This table holds calculated density, mean nearest-neighbour distance and formation energy for 13 crystals of space group P-4m2. The calculations were done in UPET 0.3.1 at the PET-OMat-S level.

```
crystal      density (g/cm³)  mean nearest-neighbour distance (Å)  formation energy (eV/atom)
NaCuHgTe2              6.112                               2.8638                      -0.202
CsK3Ta2Cl12            3.192                               2.6838                      -1.809
HfGe2Sn                6.181                               2.6722                       0.270
MnAl2ReSn2             8.002                               2.6707                      -0.016
Cd4TeSeS2              5.077                               2.6397                      -0.573
Mn3Fe3Pt2             11.587                               2.6300                      -0.095
TiV3Cr8                6.687                               2.5058                       0.002
PtSnS4                 5.368                               2.4638                      -0.396
MgMnS2                 2.644                               2.4361                      -0.993
Li2FeCoP2              4.008                               2.3423                      -0.703
RbGaCuN2               4.591                               2.2347                       0.231
WSiC2                  8.268                               1.9432                       0.397
VFeN2                  5.473                               1.8707                      -0.545
```

On the whole, a higher formation energy goes together with a higher density in this table. The tendency does not hold for HfGe2Sn and Mn3Fe3Pt2. With 0.270 eV/atom against -0.095 eV/atom, HfGe2Sn has the higher formation energy, but with 6.181 g/cm³ against 11.587 g/cm³, its density is lower.